What follows is a table of 6 films that contain germanium, each given with its surface energy and mean nearest-neighbour distance. None of these figures was measured: they come from calculations with MACE-MPA-0+D3(BJ), carried out in MACE.

| crystal | crystal structure | film | surface energy (J/m²) | mean nearest-neighbour distance (Å) |
|---|---|---|---|---|
| Ge3N4(0001) | P6_3/m | 6.2 Å | 1.98 | 1.791 |
| SiGeN2O(010) | Cc | 11.2 Å | 1.94 | 1.689 |
| GeSnO4(110) | I4_1md | 4.7 Å | 1.18 | 1.884 |
| GeO2(0001) | P3_221 | 9.5 Å | 0.82 | 1.753 |
| GeS2(10-11) | P3_221 | 8.0 Å | 0.54 | 2.201 |
| Cs2GeI6(111) | Fm-3m | 13.1 Å | 0.15 | 3.065 |

- As a rule, though not without exceptions, the surface energy falls as the mean nearest-neighbour distance rises.
- The tendency does not hold everywhere. For Ge3N4(0001), the mean nearest-neighbour distance is 1.791 Å, above the 1.689 Å of SiGeN2O(010), but the surface energy of Ge3N4(0001), 1.98 J/m², is higher than that of SiGeN2O(010), 1.94 J/m².
- Among these crystals, Ge3N4(0001) has the highest surface energy, at 1.98 J/m², and Cs2GeI6(111) the lowest, at 0.15 J/m².